The table lists the change in volume per atom, distance to the site's neighbours and maximum gap near the Fermi level of 7 point defects in crystals that contain silicon. We calculate all values with r2SCAN in the unnamed code.

```json
[
  {"crystal": "Si3Ge4Sn", "crystal structure": "P-43m", "defect": "Ga-doped, cell of 32 atoms", "change in volume (%)": -1.5, "mean distance to neighbours (Å)": 2.4165, "max. gap near the Fermi level (eV)": 0.54},
  {"crystal": "RuSi", "crystal structure": "P2_13", "defect": "Os-doped, cell of 32 atoms", "change in volume (%)": 0.2, "mean distance to neighbours (Å)": 2.7003, "max. gap near the Fermi level (eV)": 0.27},
  {"crystal": "SiC", "crystal structure": "R3m", "defect": "3.12% Ga", "change in volume (%)": 0.6, "mean distance to neighbours (Å)": 1.9926, "max. gap near the Fermi level (eV)": 1.91},
  {"crystal": "ZnSiP2", "crystal structure": "I-42d", "defect": "Sb-doped, cell of 40 atoms", "change in volume (%)": 2.1, "mean distance to neighbours (Å)": 2.6751, "max. gap near the Fermi level (eV)": 0.74},
  {"crystal": "CdSiN2", "crystal structure": "Pna2_1", "defect": "P-doped, cell of 32 atoms", "change in volume (%)": 4.3, "mean distance to neighbours (Å)": 2.1608, "max. gap near the Fermi level (eV)": 1.42},
  {"crystal": "Si5GeN8", "crystal structure": "Pm", "defect": "20% Ga", "change in volume (%)": 4.8, "mean distance to neighbours (Å)": 1.8579, "max. gap near the Fermi level (eV)": 3.77},
  {"crystal": "Ca2SiO4", "crystal structure": "I4/mmm", "defect": "Sb-doped, cell of 35 atoms", "change in volume (%)": 7.1, "mean distance to neighbours (Å)": 2.0356, "max. gap near the Fermi level (eV)": 3.17}
]
```

At 7.1 %, the change in volume per atom of Sb-doped Ca2SiO4 is the largest change in volume per atom in the table. The smallest change in volume per atom belongs to Ga-doped Si3Ge4Sn, with -1.5 %. As a rule, the table shows a larger maximum gap near the Fermi level for crystals whose change in volume per atom is larger. The trend breaks for Os-doped RuSi and Ga-doped Si3Ge4Sn. Although the change in volume per atom of Os-doped RuSi is larger (0.2 %, compared with -1.5 % for Ga-doped Si3Ge4Sn), the maximum gap near the Fermi level of Os-doped RuSi is smaller (0.27 eV, compared with 0.54 eV).